Using VASP at the v2-sregTM level, we calculated the band gap and effective electron mass of 9 crystals of three elements. The results are tabulated below. Structural relaxation was carried out separately, using HSE06, before the properties were calculated.

| crystal | band gap (eV) | electron mass (mₑ) |
|---|---|---|
| TiSiO4 (F-43m) | 4.38 | 3.489 |
| Y2C3N6 (C2/m) | 2.45 | 0.791 |
| CaSi2O5 (C2/c) | 5.20 | 0.457 |
| CaCu2Te2 (P-3m1) | 1.18 | 0.434 |
| CaSn2O5 (C2/c) | 1.91 | 0.302 |
| CaPb2O5 (C2/c) | 0.64 | 0.226 |
| CaCu2S2 (P-3m1) | 1.27 | 0.203 |
| CaCu2Se2 (P-3m1) | 0.90 | 0.132 |
| Ga2In3P5 (I-4m2) | 1.17 | 0.095 |

In terms of band gap, the extremes are CaSi2O5 (5.20 eV) and CaPb2O5 (0.64 eV). As a rule, though not in every case, the effective electron mass is larger where the band gap is larger. Ga2In3P5 and CaPb2O5 go against this tendency. Ga2In3P5 has the larger band gap (1.17 eV against 0.64 eV), yet its effective electron mass is smaller (0.095 mₑ against 0.226 mₑ). Along CaCu2S2 1.27 eV, CaCu2Se2 0.90 eV, CaCu2Te2 1.18 eV, in which a single element is replaced by the next one down its group, the band gap rises at some steps and falls at others.